### Crystals of three elements: Poisson's ratio, formation energy and Debye temperature

For 13 crystals of three elements, the following table gives the Poisson's ratio, formation energy and Debye temperature as calculated with PET-OMat-S+D3(BJ) in UPET.

```
crystal,Poisson's ratio,formation energy (eV/atom),elastic Debye temperature (K)
Cs2SnBr6 (Fm-3m),0.2908,-1.56,113
BaSbBr (Fdd2),0.3353,-1.08,139
InAgBr4 (P2_1/c),0.3571,-0.88,140
GaAuTe2 (I-42d),0.3369,-0.16,176
In2GeTe (I-42d),0.3030,-0.10,191
In4As3P (R3m),0.2935,-0.17,245
LaYCl6 (P-6),0.2734,-2.67,265
Al5Ga3Sb8 (Cm),0.2640,-0.07,266
Ga5CuS8 (P-42m),0.2315,-0.74,353
Ga2AsP (Pmn2_1),0.2492,-0.34,364
Al4GaAs5 (Imm2),0.2666,-0.39,367
HfNiSi (half-Heusler),0.2537,-0.84,426
Al3GaRu2 (C2),0.2703,-0.62,508
```

Looking down the Debye temperature column, the largest value belongs to Al3GaRu2 (508 K) and the smallest to Cs2SnBr6 (113 K). As a rule of thumb, the Poisson's ratio tends to be lower where the Debye temperature is higher. There are exceptions.

Not all crystals follow this pattern. The Debye temperature is higher for Al3GaRu2 (508 K) than for Ga5CuS8 (353 K), whereas the Poisson's ratio of Al3GaRu2 (0.2703) is higher than that of Ga5CuS8 (0.2315). Taking the 3 crystals that contain bromine on their own, their Debye temperature averages 131 K. For the remaining crystals the mean is 316 K.